Using PBEsol in Quantum ESPRESSO, we computed the lattice parameter c, elastic constant C11 and heat capacity at 300 K of 6 crystals of space group P6/mmm. The table summarizes what came out.

| crystal | c (Å) | C11 (GPa) | isobaric heat capacity at 300 K (J/(K·mol of atoms)) |
|---|---|---|---|
| TiB2 | 3.18 | 677.23 | 14.5 |
| ZrB2 | 3.51 | 586.99 | 16.1 |
| HfB2 | 3.45 | 623.61 | 16.1 |
| ScB2 | 3.48 | 513.40 | 16.3 |
| CaZn5 | 4.14 | 124.58 | 25.0 |
| SrZn5 | 4.17 | 101.33 | 25.3 |

Of the crystals listed, SrZn5 has the highest heat capacity at 300 K (25.3 J/(K·mol of atoms)) and TiB2 has the lowest heat capacity at 300 K (14.5 J/(K·mol of atoms)). Sorting by elastic constant C11 and by heat capacity at 300 K gives broadly opposite orders, since crystals with a higher elastic constant C11 tend to have a lower heat capacity at 300 K.